## Calculated density and lattice parameter a of crystals of the CsCl type

The following table gives the calculated density and lattice parameter a of 10 crystals of the CsCl type. The calculations were carried out with WC in GPAW 26.7.0. Unlike the other quantities, the mean atomic mass follows from the formula and is not a calculated result.

\begin{tabular}{lrrr}
\hline
crystal & density (g/cm³) & mean atomic mass (u) & a (Å) \\
\hline
AgCl & 6.419 & 71.66 & 3.334 \\
SrSe & 5.205 & 83.30 & 3.760 \\
TiPt & 12.951 & 121.47 & 3.146 \\
TlF & 10.232 & 111.69 & 3.310 \\
CaSe & 4.238 & 59.52 & 3.600 \\
LuMg & 6.664 & 99.64 & 3.676 \\
SiSn & 5.881 & 73.40 & 3.461 \\
BaSe & 5.915 & 108.15 & 3.930 \\
TiCo & 6.933 & 53.40 & 2.946 \\
ZnO & 7.291 & 40.69 & 2.646 \\
\hline
\end{tabular}

The density and the lattice parameter a are broadly related in the opposite sense, a higher density usually going with a smaller lattice parameter a. The tendency does not hold for BaSe and CaSe. Here BaSe has the higher density (5.915 g/cm³, against 4.238 g/cm³ for CaSe), but its lattice parameter a, 3.930 Å, is larger than the 3.600 Å found for CaSe. In the series CaSe 4.238 g/cm³, SrSe 5.205 g/cm³, BaSe 5.915 g/cm³, in which a single element is replaced by the next one down its group, the density rises at each step. Of the crystals listed, 3 contain selenium. Their mean density is 5.119 g/cm³, against 8.053 g/cm³ for the others.